Band gap, effective electron mass and effective hole mass of crystals of three elements

The table below lists the band gap, effective electron mass and effective hole mass of 12 crystals of three elements, calculated with BLYP in VASP. The crystal structures were relaxed beforehand with another method, r2SCAN.

| crystal | band gap (eV) | electron mass (mₑ) | hole mass (mₑ) |
|---|---|---|---|
| Zn6Se5S (R3) | 1.4 | 0.113 | 0.3 |
| Sc3In2N5 (Immm) | 1.1 | 0.325 | 0.6 |
| Hf2GeN4 (Imma) | 1.0 | 0.456 | 0.6 |
| Hf5GeN8 (R-3m) | 0.7 | 0.280 | 0.6 |
| Mg6Se5S (R3) | 2.9 | 0.213 | 0.7 |
| LiNbS3 (R3c) | 0.9 | 0.773 | 0.8 |
| HfGe2N4 (spinel) | 2.5 | 0.701 | 0.9 |
| KSbS2 (C2/c) | 1.6 | 0.495 | 1.0 |
| YNbO4 (P2/c) | 3.5 | 2.002 | 1.8 |
| Si3GeO8 (C2) | 4.9 | 0.602 | 2.4 |
| ThTi2O6 (C2/c) | 3.2 | 3.069 | 2.5 |
| SnSiO4 (P2) | 2.3 | 0.486 | 5.1 |

Where the effective hole mass is larger, the effective electron mass is usually larger too. Not every pair follows this. For SnSiO4 and LiNbS3 the effective hole mass is 5.1 mₑ and 0.8 mₑ, and the effective electron mass is 0.486 mₑ and 0.773 mₑ, so SnSiO4 has the larger effective hole mass but the smaller effective electron mass. Take the 4 crystals that contain oxygen. Their mean effective electron mass is 1.540 mₑ, against 0.419 mₑ for the others.

Keep in mind that BLYP usually gives band gaps below the measured values.